### Table of band gaps for crystals of space group R3 that contain oxygen

Listed below are 10 crystals of space group R3 that contain oxygen with their band gaps, as obtained from PBE calculations in FLEUR MaX-R8.1. The mean atomic mass listed in the table follows from the formula of each crystal rather than from the computed results.

```
crystal    band gap (eV)  mean atomic mass (u)
ScTiFe2O6          0.000                 30.05
Sc3GaO6            4.236                 30.06
Li2BiAsO6          1.602                 39.38
LuAl2GaO6          3.906                 39.47
Y3ScO6             4.619                 40.77
ScGa2BiO6          2.710                 48.94
Lu2ScAlO6          4.554                 51.79
Cr2InBiO6          0.893                 52.38
YGa2BiO6           2.805                 53.33
LaGa2BiO6          2.963                 58.33
```

From these values, no systematic dependence of the band gap on the mean atomic mass can be identified. When one element is exchanged for the next heavier member of its group, as in ScGa2BiO6 2.710 eV, YGa2BiO6 2.805 eV, LaGa2BiO6 2.963 eV, the band gap rises each time.